### Crystals that contain tantalum and their computed density and mean nearest-neighbour distance

I calculated the density and mean nearest-neighbour distance of 14 crystals that contain tantalum with PET-OMAD-S, using UPET, and put the results in the table below. I didn't compute the mean atomic mass. It is simply worked out from the formula.

| crystal | structure | mean atomic mass (u) | density (g/cm³) | mean nearest-neighbour distance (Å) |
|---|---|---|---|---|
| Li2TaSbO6 | R3 | 41.26 | 6.552 | 1.968 |
| Na2TaNbO6 | R3 | 41.58 | 5.794 | 2.020 |
| TaNbO5 | P2_1/m | 50.55 | 6.102 | 1.919 |
| Ta3NbO10 | Pm | 56.84 | 6.853 | 1.930 |
| TiTaC2 | Pmm2 | 63.21 | 9.607 | 2.220 |
| TaVN2 | P-6 | 64.98 | 10.551 | 2.003 |
| TaNb2N3 | Pmn2_1 | 68.13 | 10.616 | 2.207 |
| TaNbN2 | P321 | 75.47 | 11.116 | 2.080 |
| Ta2NbAsC2 | Pm | 92.29 | 10.788 | 2.210 |
| TaAl | P3m1 | 103.97 | 10.184 | 2.829 |
| TaGe2 | P6_222 | 108.74 | 11.426 | 2.651 |
| Ta5Si3 | I4/mcm | 123.63 | 13.139 | 2.550 |
| Ta3Si | P4_2/n | 142.73 | 14.325 | 2.566 |
| Ta5V | P2/m | 159.28 | 15.580 | 2.741 |

Of all the entries, TaAl comes out with the largest mean nearest-neighbour distance (2.829 Å), while the smallest mean nearest-neighbour distance belongs to TaNbO5 (1.919 Å). Crystals with a higher mean atomic mass mostly have a larger mean nearest-neighbour distance as well, though not in every case. One case that doesn't fit is TaNbN2 compared with TiTaC2. The mean atomic mass of TaNbN2 is 75.47 u and that of TiTaC2 is 63.21 u, but the mean nearest-neighbour distance of TaNbN2 (2.080 Å) is smaller than the 2.220 Å of TiTaC2.